Computed minimum direct gaps across crystals of space group R3

So far, 8 crystals of space group R3 have been calculated with PBE in GPAW, and their minimum direct gaps are listed in the table. These results rest on structures relaxed earlier with r2SCAN. Only the mean atomic mass does not come from the calculations, since it follows directly from the formula.

| crystal | mean atomic mass (u) | minimum direct gap (eV) |
|---|---|---|
| MgCdGeSnO6 | 42.40 | 1.745 |
| Zn3SeS2 | 56.54 | 1.794 |
| MgCdSiGeO6 | 33.34 | 2.797 |
| Mg3Al2S6 | 29.02 | 2.932 |
| MgZrCdGeO6 | 39.66 | 3.153 |
| ScAl2InO6 | 30.97 | 3.570 |
| Mg2HfGeO6 | 39.57 | 4.185 |
| MgHf2ZnO6 | 54.27 | 4.319 |

The largest minimum direct gap in the table belongs to MgHf2ZnO6, at 4.319 eV, and the smallest to MgCdGeSnO6, at 1.745 eV. Across these crystals, mean atomic mass does not follow minimum direct gap in any obvious way.